## Crystals that contain chromium: formation energy and maximum atomic spin moment

We calculated formation energy and maximum atomic spin moment for 6 crystals that contain chromium with PBE+U, using VASP 6.6.1. The table gives the results. The mean atomic mass is derived from the formula rather than computed.

```
crystal	structure	formation energy (eV/atom)	max. spin moment of an atom (μB)	mean atomic mass (u)
BaSr3Cr4O12	P1	-2.57	2.08	40
Ba4CrCuO6	Cmcm	-2.45	2.91	63
SrMn4Cr3O12	Im-3	-2.11	3.85	33
Cr2Fe2O7	C2/m	-1.70	4.01	30
CrFe2Pb3O8	P2_1	-1.61	4.25	65
Cr3CoAg4O8	C2/m	-1.52	2.95	48
```

The maximum atomic spin moment and the formation energy largely follow each other: a larger maximum atomic spin moment usually comes with a higher formation energy. An exception: the maximum atomic spin moment of Cr2Fe2O7 is larger than that of Cr3CoAg4O8 (4.01 μB against 2.95 μB), whereas its formation energy is lower (-1.70 eV/atom against -1.52 eV/atom).